## Minimum direct gap, effective electron mass and effective hole mass of crystals that contain sulfur

This table lists 10 crystals that contain sulfur with their minimum direct gap, effective electron mass and effective hole mass. All values were calculated with GLLB-SC in GPAW 26.7.0. These calculations start from structures that had already been relaxed with rev-vdW-DF2.

```
crystal,structure,minimum direct gap (eV),electron mass (mₑ),hole mass (mₑ)
Ge4Se3S,P2_1,1.621,0.3,0.5
Zr2SeS3,P3m1,1.991,0.7,0.4
Ge3SnSe3S,Pm,1.401,0.4,0.3
ZrSn2SeS5,P3m1,1.938,0.5,0.6
GeBi2Sb2S7,P-3m1,0.974,0.3,0.4
PtSn2SeS5,P3m1,1.858,0.4,1.5
Ge8Te4Se3S,Pm,0.732,0.2,0.3
Ge2SeS,Pmc2_1,1.795,0.3,1.6
Ca2SO,P-4m2,4.861,0.5,0.7
Sn2SeS,P2_1/m,1.301,0.2,0.3
```

The largest minimum direct gap in the table belongs to Ca2SO, at 4.861 eV, and the smallest to Ge8Te4Se3S, at 0.732 eV. As a tendency, minimum direct gap and effective electron mass rise together. Entries with a larger minimum direct gap generally show a larger effective electron mass. Against this tendency, Ge2SeS has a larger minimum direct gap than Ge3SnSe3S (1.795 eV against 1.401 eV) but a smaller effective electron mass (0.3 mₑ against 0.4 mₑ). Of the entries, 5 contain germanium. Their mean minimum direct gap is 1.305 eV, while the remaining crystals average 2.390 eV.